We calculated the transverse speed of sound and band gap of 9 crystals that contain tin with r2SCAN, using the unnamed code. The values are collected below.

| crystal | structure | transverse speed of sound (km/s) | band gap (eV) |
|---|---|---|---|
| PbSnS2 | P4/mmm | 2.25 | 0.0 |
| V6AlSn | Pm-3 | 2.87 | 0.0 |
| Sc4Au4Ge3Sn | P-43m | 2.33 | 0.3 |
| Si9Ge2Sn | P31m | 4.29 | 0.5 |
| Ge2SnN4 | P2_1/m | 3.31 | 1.6 |
| GeSnO4 | Cmmm | 4.22 | 1.8 |
| MgZnSn4O10 | Amm2 | 3.28 | 2.1 |
| Hf2GeSnO8 | Immm | 3.67 | 2.7 |
| SnSiO4 | P-42_1m | 4.88 | 2.9 |

Crystals with a higher transverse speed of sound mostly have a larger band gap as well. Compare Si9Ge2Sn and MgZnSn4O10: the transverse speed of sound of Si9Ge2Sn is higher (4.29 km/s against 3.28 km/s), while its band gap of 0.5 eV is smaller than the 2.1 eV of MgZnSn4O10.

Not every crystal listed here is known to be possible to make, and some exist only as calculations.